I calculated the formation energy, mean nearest-neighbour distance and density of 7 crystals of space group P3m1 with PBE, using VASP, and the values are collected below. Only the mean atomic mass is not a calculated quantity here, since it follows from the formula.

| crystal | mean atomic mass (u) | formation energy (eV/atom) | mean nearest-neighbour distance (Å) | density (g/cm³) |
|---|---|---|---|---|
| InNiAgPd | 97 | 0.034 | 2.6875 | 9.64 |
| Cu9AuSn2 | 84 | 0.236 | 2.6036 | 9.15 |
| Mg2TlHgPt2Si2 | 112 | -0.343 | 2.6682 | 8.97 |
| LaLuY2O6 | 59 | -3.503 | 2.3053 | 6.88 |
| YAl2InN4 | 39 | -0.868 | 1.9812 | 4.71 |
| Zn8Se3S5 | 58 | -0.755 | 2.3841 | 4.45 |
| Zn5CdS6 | 53 | -0.758 | 2.3693 | 4.14 |

The largest mean nearest-neighbour distance I found is that of InNiAgPd (2.6875 Å). The smallest mean nearest-neighbour distance is that of YAl2InN4 (1.9812 Å). In general, where the mean atomic mass is higher, the mean nearest-neighbour distance tends to be larger too. An exception to this tendency: Mg2TlHgPt2Si2 has a mean atomic mass of 112 u, above the 97 u of InNiAgPd, but its mean nearest-neighbour distance (2.6682 Å) is smaller than that of InNiAgPd (2.6875 Å).